Below are 9 films that contain nickel. Their density of states near the Fermi level, surface energy, mean nearest-neighbour distance and maximum atomic spin moment were calculated with PBEsol. The program was the unnamed code.

| crystal | crystal structure | film | DOS within 0.2 eV of the Fermi level (states/eV per atom) | surface energy (J/m²) | mean nearest-neighbour distance (Å) | max. spin moment of an atom (μB) |
|---|---|---|---|---|---|---|
| Fe4Ni(100) | C2/m | 5.7 Å | 1.080 | 3.2 | 2.36 | 2.758 |
| Fe5Ni2(100) | C2/m | 4.1 Å | 1.189 | 2.7 | 2.36 | 2.709 |
| CoNiCu(100) | I4mm | 4.9 Å | 1.303 | 2.5 | 2.35 | 1.852 |
| Co2Ni2Pt(11-20) | R3m | 3.9 Å | 1.409 | 2.5 | 2.35 | 1.959 |
| MnFeNiPt(11-20) | R3m | 5.3 Å | 1.198 | 2.3 | 2.43 | 3.822 |
| CoNiPd(11-20) | P3m1 | 6.5 Å | 1.181 | 2.2 | 2.40 | 1.991 |
| InNi3(0001) | P6_3/mmc | 10.4 Å | 1.266 | 1.8 | 2.50 | 0.279 |
| Ni3Au2(10-11) | R-3m | 7.0 Å | 1.391 | 1.5 | 2.46 | 0.789 |
| MnNi2Sn(110) | Heusler | 4.2 Å | 0.722 | 1.5 | 2.48 | 3.573 |

- Crystals with a higher density of states near the Fermi level mostly have a smaller maximum atomic spin moment.
- An exception is Co2Ni2Pt(11-20). Its density of states near the Fermi level of 1.409 states/eV per atom is higher than the 1.266 states/eV per atom of InNi3(0001). Its maximum atomic spin moment of 1.959 μB is larger than the 0.279 μB of InNi3(0001).
- MnFeNiPt(11-20) and Fe4Ni(100) are another exception. MnFeNiPt(11-20) has the higher density of states near the Fermi level, with 1.198 states/eV per atom against 1.080 states/eV per atom. Yet its maximum atomic spin moment of 3.822 μB is larger than that of Fe4Ni(100), which is 2.758 μB.
- The density of states near the Fermi level of MnFeNiPt(11-20) is 1.198 states/eV per atom, close to the 1.181 states/eV per atom of CoNiPd(11-20). Yet the maximum atomic spin moment of MnFeNiPt(11-20) is 3.822 μB, while that of CoNiPd(11-20) is 1.991 μB.